# Computed minimum direct gap and volume per atom of crystals that contain carbon

The table lists 16 crystals that contain carbon with their minimum direct gap and volume per atom, calculated with r2SCAN+D3(BJ) in GPAW. The mean atomic mass was obtained from the chemical formula rather than from the calculations. Not all of these crystals have been made, and calculations like these cannot show whether they can be.

```
crystal	structure	mean atomic mass (u)	minimum direct gap (eV)	volume per atom (Å³)
SnC	P6_3/mmc	65.4	1.345	22.594
Ga2CS	R3m	45.9	1.654	16.090
GeC	wurtzite	42.3	3.375	11.840
SrC2	I4/mmm	37.2	2.762	18.779
SrAl2C2	P-3m1	33.1	1.733	13.989
GeSiC2	P-6m2	31.2	1.933	14.997
TeH3CCl3	P2_1/c	31.1	3.409	18.088
PbH9C3I	P2_1/m	27.1	3.645	12.864
Si3GeC2O4	C2	24.5	3.010	10.839
CaC2	I4/mmm	21.4	2.673	15.675
SnH9C3I	P2_1/m	20.8	4.440	13.079
SiC	wurtzite	20.0	4.510	10.300
SiC	P6_3/mmc	20.0	2.023	16.267
SiCN2	Pmn2_1	17.0	2.704	8.889
CO2	P6_322	14.7	6.516	8.647
CuH4C5SN3	P2_1	14.4	1.477	11.120
```

The volume per atom ranges from 8.647 Å³ for CO2 to 22.594 Å³ for SnC. Comparing any two crystals, the one with the larger volume per atom usually has the higher mean atomic mass too.

SiC (P6_3/mmc) and GeC go against this tendency: SiC (P6_3/mmc) has the larger volume per atom (16.267 Å³ against 11.840 Å³), yet its mean atomic mass, 20.0 u, is lower than that of GeC, 42.3 u. The volume per atom is 16.090 Å³ for Ga2CS and 16.267 Å³ for SiC (P6_3/mmc), nearly the same. The mean atomic mass, however, is 45.9 u for Ga2CS and 20.0 u for SiC (P6_3/mmc).